**Crystals of space group P-6m2: density and volume per atom**

We calculated density and volume per atom for 10 crystals of space group P-6m2 with LDA, using Quantum ESPRESSO, and put the results in the table below. The mean atomic mass follows directly from the chemical formula, so no calculation was needed for it.

\begin{tabular}{lrrr}
\hline
crystal & mean atomic mass (u) & density (g/cm³) & volume per atom (Å³) \\
\hline
WTeSe & 130.1 & 9.98 & 21.7 \\
NiPtRu2 & 114.0 & 14.69 & 12.9 \\
WSeS & 98.3 & 8.92 & 18.3 \\
TaSeS & 97.3 & 8.24 & 19.6 \\
Zr2TaNbN4 & 64.0 & 9.81 & 10.8 \\
TaNbVN3 & 61.1 & 10.41 & 9.8 \\
ZrCo6Si2Ge4 & 60.9 & 8.37 & 12.1 \\
Nb5MoN6 & 53.7 & 8.78 & 10.2 \\
ScBN2 & 20.9 & 3.37 & 10.3 \\
AlB3N4 & 14.4 & 2.30 & 10.4 \\
\hline
\end{tabular}

Roughly speaking, crystals with a higher mean atomic mass tend to have a larger volume per atom too. TaNbVN3 and AlB3N4 don't follow the trend. The mean atomic mass of TaNbVN3 is 61.1 u, that of AlB3N4 14.4 u, yet TaNbVN3 has the smaller volume per atom: 9.8 Å³ against 10.4 Å³.

Compare NiPtRu2 with TaSeS as well: NiPtRu2 has a higher mean atomic mass, 114.0 u against 97.3 u, and still its volume per atom of 12.9 Å³ is smaller than the 19.6 Å³ we get for TaSeS. Averaged over the 3 crystals that contain selenium, volume per atom comes to 19.9 Å³. For all the others it's 10.9 Å³. Of all the crystals listed, WTeSe comes out with the largest volume per atom, 21.7 Å³, while TaNbVN3 has the smallest, 9.8 Å³.